# Maximum atomic spin moment, distance to the site's neighbours and substitution energy for point defects in crystals that contain niobium

Below are 7 point defects in crystals that contain niobium with their maximum atomic spin moment, distance to the site's neighbours and substitution energy. All values are calculated: PBE+D3(BJ), run in the unnamed plane-wave code.

```
crystal,crystal structure,defect,max. spin moment of an atom (μB),mean distance to neighbours (Å),substitution energy (eV)
LuNbSe4,P-6m2,"Ti-doped, −1% biaxial strain in the (0001) plane, cell of 24 atoms",0.046,2.596,-0.3
NbSbS4,P-6m2,"Ti-doped, cell of 24 atoms",0.275,2.478,-0.1
NbWTeSe3,P3m1,"V-doped, cell of 24 atoms",1.121,2.613,0.3
HfNbS4,P-3m1,"V-doped, cell of 24 atoms",1.413,2.438,0.7
NbWSeS3,P3m1,"Cr-doped, cell of 24 atoms",1.319,2.411,0.9
NbVW2S8,Pmm2,"P-doped, cell of 24 atoms",0.713,2.427,1.8
NaLiNb2Br12,Pc,"S-doped, cell of 32 atoms",0.314,2.151,1.9
```

Crystals with a larger distance to the site's neighbours mostly have a lower substitution energy. One exception: V-doped NbWTeSe3 has a larger distance to the site's neighbours than Ti-doped LuNbSe4, 2.613 Å against 2.596 Å, but its substitution energy is higher, 0.3 eV against -0.3 eV. The substitution energy is highest for S-doped NaLiNb2Br12, with 1.9 eV, and lowest for Ti-doped LuNbSe4, with -0.3 eV. All defects here are neutral. Their energies refer to exchange of atoms with the pure elements.